**Computed density of states near the Fermi level and maximum atomic spin moment across platinum-doped crystals**

The table below lists the density of states near the Fermi level and maximum atomic spin moment of 8 platinum-doped crystals, all calculated with PBEsol in VASP 6.6.1.

\begin{tabular}{lrrrr}
\hline
crystal & crystal structure & defect & DOS within 0.4 eV of the Fermi level (states/eV per atom) & max. spin moment of an atom (μB) \\
\hline
Ti2NbAlCo8 & Pmm2 & Pt-doped, cell of 24 atoms & 1.27 & 0.00 \\
Co2Mo & cubic Laves & Pt-doped, cell of 24 atoms & 1.57 & 0.51 \\
Co & fcc & Pt-doped, cell of 27 atoms & 1.13 & 1.67 \\
CrIr3 & Cu3Au type & Pt-doped, cell of 32 atoms & 0.76 & 1.74 \\
FeCoNi & Imm2 & Pt-doped, cell of 27 atoms & 1.18 & 2.58 \\
FeNi & P4/mmm & Pt-doped, cell of 32 atoms & 0.81 & 2.63 \\
Fe2Co3Ni3 & P-4m2 & Pt-doped, cell of 32 atoms & 0.88 & 2.72 \\
MnNi & CsCl type & Pt-doped, cell of 32 atoms & 0.79 & 3.45 \\
\hline
\end{tabular}

On the whole, the density of states near the Fermi level and the maximum atomic spin moment move in opposite directions: a higher density of states near the Fermi level tends to come with a smaller maximum atomic spin moment. Pt-doped Fe2Co3Ni3 and Pt-doped CrIr3 do not follow this. The density of states near the Fermi level of Pt-doped Fe2Co3Ni3 is higher (0.88 states/eV per atom versus 0.76 states/eV per atom), but its maximum atomic spin moment of 2.72 μB is larger than the 1.74 μB of Pt-doped CrIr3.

Looking at the 4 crystals that contain nickel, their maximum atomic spin moment averages 2.85 μB. The other crystals average 0.98 μB. Pt-doped MnNi comes out with the largest maximum atomic spin moment, at 3.45 μB, while Pt-doped Ti2NbAlCo8 has the smallest maximum atomic spin moment, at 0.00 μB.